Lattice parameter a and density of states near the Fermi level of crystals with the Heusler structure

Each row gives the lattice parameter a and density of states near the Fermi level of one of 9 crystals with the Heusler structure, as calculated with WC in Quantum ESPRESSO.

| crystal | a (Å) | DOS within 0.2 eV of the Fermi level (states/eV per atom) |
|---|---|---|
| CrAlFe2 | 5.60 | 1.1 |
| ZrRh2Sn | 6.46 | 0.9 |
| LiSc2Pt | 6.53 | 0.7 |
| ZrNi2Sn | 6.24 | 0.6 |
| Al2CoCu | 5.77 | 0.5 |
| MgNi2Sn | 6.11 | 0.5 |
| Al2CuAg | 6.16 | 0.4 |
| ScInAg2 | 6.69 | 0.4 |
| TaAlRu2 | 6.14 | 0.0 |

Of all entries, CrAlFe2 has the highest density of states near the Fermi level, at 1.1 states/eV per atom, and TaAlRu2 the lowest, at 0.0 states/eV per atom. Here density of states near the Fermi level and lattice parameter a vary without a clear connection.